This brief covers 15 crystals that contain carbon. Their density and formation energy were calculated with RPBE, run in GPAW 26.7.0. Mean atomic masses are taken from the formulae, not from the calculations.

| crystal | density (g/cm³) | mean atomic mass (u) | formation energy (eV/atom) |
|---|---|---|---|
| CO2 (P3_121) | 3.2 | 15 | -0.5593 |
| Si4GeC (P3m1) | 3.0 | 33 | 0.3581 |
| NbC (P6_3/mmc) | 6.5 | 52 | -0.5024 |
| SiC (P3m1) | 3.1 | 20 | -0.2353 |
| TaC (rock salt) | 14.1 | 96 | -0.6511 |
| Ru4Si3C (R3) | 8.0 | 63 | -0.1809 |
| Ta2NbC3 (I4/mmm) | 11.9 | 82 | -0.6522 |
| ZrVC2 (P4/mmm) | 6.1 | 42 | -0.5098 |
| TiVC2 (P4/mmm) | 5.2 | 31 | -0.6498 |
| SiC (rock salt) | 3.9 | 20 | 0.5220 |
| Si5PbC6 (P31m) | 4.9 | 35 | 0.0909 |
| HfTa3C4 (Pm-3m) | 13.7 | 96 | -0.7447 |
| SiC (P6_3mc) | 3.1 | 20 | -0.2361 |
| Si5C (P3m1) | 2.4 | 25 | 0.2711 |
| Si5SnC6 (P31m) | 4.0 | 28 | -0.0372 |

SiC (rock salt) has the highest formation energy (0.5220 eV/atom), while HfTa3C4 has the lowest formation energy (-0.7447 eV/atom). On the whole, the density falls as the formation energy rises. For Ru4Si3C and CO2 the order is different: Ru4Si3C has the higher formation energy (-0.1809 eV/atom versus -0.5593 eV/atom), while its density (8.0 g/cm³) is higher than that of CO2 (3.2 g/cm³).